**Calculated density and volume per atom: crystals that contain sulfur**

The table below collects the density and volume per atom for 20 crystals that contain sulfur, computed with PBE in VASP 6.6.1. Unlike the other columns, the mean atomic mass follows from the formula alone.

| crystal | density (g/cm³) | mean atomic mass (u) | volume per atom (Å³) |
|---|---|---|---|
| MgZn2S3 (P31m) | 3.29 | 41.87 | 21.2 |
| Sn3PbS4 (Cm) | 5.51 | 86.45 | 26.1 |
| BaLi2S2 (P2_1/m) | 3.10 | 43.07 | 23.1 |
| SbS5 (R-3m) | 3.19 | 47.01 | 24.5 |
| Zr2S5 (Pmm2) | 2.74 | 48.96 | 29.7 |
| Mg4S (P2_1/m) | 1.91 | 25.86 | 22.5 |
| Be3S5 (P6/mmm) | 1.89 | 23.42 | 20.6 |
| Mg4Zn3Be5S12 (P1) | 2.71 | 30.13 | 18.5 |
| Rb2Si2S (P4/mmm) | 1.98 | 51.83 | 43.5 |
| Ti2SeS (P6_3/mmc) | 5.20 | 51.69 | 16.5 |
| Ti3S2 (R-3m) | 4.33 | 41.54 | 15.9 |
| Ga4SnS3 (P-3m1) | 4.61 | 61.72 | 22.2 |
| NbTeS4 (Cmmm) | 4.11 | 58.12 | 23.5 |
| Y3S (P4/mmm) | 4.74 | 74.69 | 26.2 |
| K4SBr2 (I4/mmm) | 1.90 | 49.75 | 43.4 |
| GaBi2Sb3S (R3m) | 6.69 | 126.43 | 31.4 |
| SeS (zinc blende) | 3.31 | 55.52 | 27.9 |
| Rb3NbS3 (P6mm) | 3.76 | 63.64 | 28.1 |
| Sn2TeS (P6_3/mmc) | 5.64 | 99.27 | 29.2 |
| SbS (P4/mmm) | 5.19 | 76.91 | 24.6 |

On the whole, density and mean atomic mass go up together, in the sense that crystals whose density is higher mostly have a higher mean atomic mass. Take Ti3S2 and Rb2Si2S, though. The density of Ti3S2 is higher, 4.33 g/cm³ to 1.98 g/cm³, but its mean atomic mass, at 41.54 u, is lower than the 51.83 u of Rb2Si2S. Here Rb2Si2S has the heavier atoms, yet it is less dense than Ti3S2. The reason is space: each atom of Rb2Si2S occupies 43.5 Å³, compared with 15.9 Å³ for Ti3S2. Since density is mean atomic mass divided by volume per atom, that settles it. If you put Ti2SeS next to Rb3NbS3, you see the tendency fail again. The density of Ti2SeS is higher (5.20 g/cm³ against 3.76 g/cm³), but its mean atomic mass (51.69 u) is lower than that of Rb3NbS3 (63.64 u). Because density is mean atomic mass over volume per atom, heavier atoms can be offset by more space. That is what happens for Rb3NbS3: its volume per atom is 28.1 Å³, against 16.5 Å³ for Ti2SeS, so it is the less dense of the two.